I ran PBE calculations in Quantum ESPRESSO for 9 crystals of space group Pmn2_1, and the table gives their minimum direct gaps. I took the structures from an earlier relaxation with PBEsol. Unlike the other columns, the mean atomic mass follows from the formula alone and needs no calculation.

\begin{tabular}{lrr}
\hline
crystal & minimum direct gap (eV) & mean atomic mass (u) \\
\hline
Pb2SeS & 0.252 & 131.36 \\
Ba2CdHgS4 & 1.455 & 89.49 \\
RuAsP & 0.872 & 68.99 \\
GaCd2AgS4 & 1.090 & 66.33 \\
Zn2GaAgS4 & 1.625 & 54.57 \\
HfGeO4 & 2.173 & 52.52 \\
InAlN2 & 1.084 & 42.45 \\
CdSO4 & 3.639 & 34.74 \\
GaAlN2 & 2.950 & 31.18 \\
\hline
\end{tabular}

Of the crystals in the table, CdSO4 has the largest minimum direct gap, at 3.639 eV, and Pb2SeS has the smallest minimum direct gap, at 0.252 eV. Where the mean atomic mass is higher, the minimum direct gap is mostly smaller. An exception to this is Ba2CdHgS4. Its mean atomic mass (89.49 u) is higher than that of InAlN2 (42.45 u), yet its minimum direct gap (1.455 eV) is larger than the 1.084 eV of InAlN2.

I note that some of these crystals exist only on paper, and the calculations do not tell whether they can be made.